The table below lists the density of states near the Fermi level and net spin moment per atom of 7 sheets that contain selenium, calculated with LDA in SIESTA. Before these calculations, all structures had already been relaxed with rev-vdW-DF2.

```
crystal            form  DOS within 0.2 eV of the Fermi level (states/eV per atom)  net moment per atom (μB)
Fe2NiSe3   single layer                                                      0.656                       0.0
CrPt3Se8       2 layers                                                      0.286                       0.2
CrAsSe4    single layer                                                      0.511                       0.3
NbFeSe2O2      2 layers                                                      0.678                       0.5
Mn2TeSe        2 layers                                                      0.652                       0.7
Fe2TeSe        4 layers                                                      0.910                       0.9
MnPSe3     single layer                                                      0.398                       0.9
```

No clear trend linked the density of states near the Fermi level to the net spin moment per atom in this set of crystals. A similar density of states near the Fermi level did not mean a similar net spin moment per atom: Fe2NiSe3 had 0.656 states/eV per atom and 0.0 μB, Mn2TeSe had 0.652 states/eV per atom and 0.7 μB.